The table lists the minimum direct gap, ionisation energy and electron affinity of 19 films with (10-10) faces. The values were calculated with PBE in CP2K 2026.2. Structure relaxation was done earlier, with PBEsol.

| crystal | crystal structure | film | minimum direct gap (eV) | ionisation energy (eV) | electron affinity (eV) |
|---|---|---|---|---|---|
| GaF3(10-10) | R-3c | 4.3 Å | 4.35 | 9.915 | 5.6 |
| AlInO3(10-10) | P6_3/mmc | 5.6 Å | 1.57 | 6.132 | 4.6 |
| ZnO(10-10) | wurtzite | 5.6 Å | 1.36 | 5.853 | 4.5 |
| BP(10-10) | wurtzite | 8.3 Å | 1.78 | 5.116 | 4.4 |
| ZrCdN2(10-10) | R-3m | 3.8 Å | 0.39 | 4.422 | 4.2 |
| Cd3Hg3TeSe2S3(10-10) | P31m | 6.4 Å | 1.52 | 5.659 | 4.1 |
| PtTe2(10-10) | CdI2 type | 3.5 Å | 1.22 | 4.330 | 3.9 |
| AlF3(10-10) | R-3c | 4.3 Å | 6.37 | 10.011 | 3.6 |
| CuCl(10-10) | wurtzite | 6.4 Å | 1.37 | 5.000 | 3.6 |
| CdS(10-10) | wurtzite | 3.6 Å | 2.07 | 5.690 | 3.6 |
| ZnS(10-10) | wurtzite | 9.8 Å | 2.36 | 5.950 | 3.6 |
| Sc2InN3(10-10) | P-3m1 | 11.1 Å | 0.37 | 3.717 | 3.4 |
| Sc2GaN3(10-10) | P-3m1 | 8.1 Å | 0.94 | 4.208 | 3.4 |
| ZrSiC2(10-10) | P6_3mc | 14.2 Å | 0.40 | 3.193 | 2.9 |
| Cs3RbI2Br2(10-10) | R-3m | 4.5 Å | 0.46 | 2.926 | 2.5 |
| LiBr(10-10) | wurtzite | 14.3 Å | 4.89 | 7.069 | 2.2 |
| BaNaP(10-10) | P-62m | 6.8 Å | 0.56 | 2.598 | 2.1 |
| LuF3(10-10) | P-3m1 | 6.7 Å | 6.84 | 8.859 | 2.0 |
| CsRbCl2(10-10) | P-3m1 | 16.0 Å | 4.60 | 6.255 | 1.7 |

Most crystals with a higher ionisation energy also show a larger minimum direct gap. The tendency does not hold for ZnO(10-10) and BP(10-10). The ionisation energy of ZnO(10-10) is higher: 5.853 eV against 5.116 eV. But its minimum direct gap is smaller: 1.36 eV against 1.78 eV. LuF3(10-10) has the largest minimum direct gap in the table (6.84 eV). The smallest belongs to Sc2InN3(10-10) (0.37 eV).